The table lists the density of states near the Fermi level and work function of 8 films with (110) faces, calculated with optB86b-vdW in VASP 6.6.1. Relaxation of the structures was done earlier with r2SCAN, not with the method used here.

```
crystal	crystal structure	film	DOS within 0.2 eV of the Fermi level (states/eV per atom)	work function (eV)
Ta2NbIr(110)	Heusler	9.0 Å	0.8	4.784
LiBi(110)	P4/mmm	11.8 Å	0.4	4.133
ZrAu2(110)	I4/mmm	12.5 Å	0.5	4.568
LiGa2Ir(110)	Heusler	8.5 Å	0.4	4.426
ZrTiN2(110)	P4/mmm	11.0 Å	0.5	2.717
LiIn(110)	CsCl type	18.9 Å	0.3	3.646
SrCu2Sb2(110)	P4/nmm	4.5 Å	0.4	4.000
VRh8(110)	I4/mmm	11.3 Å	1.3	5.099
```

VRh8(110) tops the table in work function with 5.099 eV, while ZrTiN2(110) is at the bottom with 2.717 eV. Work function and density of states near the Fermi level mostly rise together: a larger work function usually means a higher density of states near the Fermi level. One exception is LiBi(110) compared with ZrTiN2(110): a larger work function (4.133 eV against 2.717 eV), but a lower density of states near the Fermi level (0.4 states/eV per atom against 0.5 states/eV per atom).